### Calculated effective electron mass, maximum zone-centre phonon frequency without LO shift and longitudinal speed of sound of crystals of three elements

Calculations with LDA in GPAW gave the effective electron mass, maximum zone-centre phonon frequency without LO shift and longitudinal speed of sound of 11 crystals of three elements, which are listed in the table.

```
crystal                electron mass (mₑ)  max. phonon at Γ, no LO shift (cm⁻¹)  longitudinal speed of sound (km/s)
NaYF4 (R-3m)                          0.6                                 468.9                                5.35
NaLi2P (Heusler)                      0.3                                 360.4                                6.72
TiSiO4 (F-43m)                        3.3                                1093.1                                9.05
MgZn2Se3 (I-4m2)                      0.1                                 329.8                                4.49
Al4As3P (P-43m)                       0.3                                 401.9                                6.27
RbScSe2 (R-3m)                        0.6                                 275.8                                4.32
AlInO3 (R32)                          0.3                                 684.1                                7.51
NaLi2As (Heusler)                     0.3                                 341.3                                5.17
TiPdGe (half-Heusler)                 1.1                                 259.6                                5.62
SiSnC2 (P-4m2)                        0.3                                 723.3                                7.93
ScAlO3 (R32)                          1.7                                 688.9                                9.61
```

The longitudinal speed of sound was highest for ScAlO3, with 9.61 km/s, and lowest for RbScSe2, with 4.32 km/s. Where the maximum zone-centre phonon frequency without LO shift was higher, the longitudinal speed of sound was usually higher too. Against this, NaYF4 had a higher maximum zone-centre phonon frequency without LO shift than NaLi2P (468.9 cm⁻¹ and 360.4 cm⁻¹), while its longitudinal speed of sound was lower (5.35 km/s and 6.72 km/s). MgZn2Se3 and TiPdGe did not follow the tendency either. Although MgZn2Se3 had the higher maximum zone-centre phonon frequency without LO shift, 329.8 cm⁻¹ to 259.6 cm⁻¹, its longitudinal speed of sound of 4.49 km/s was lower than the 5.62 km/s found for TiPdGe. The mean longitudinal speed of sound was 8.72 km/s for the 3 crystals that contain oxygen and 5.73 km/s for all other entries.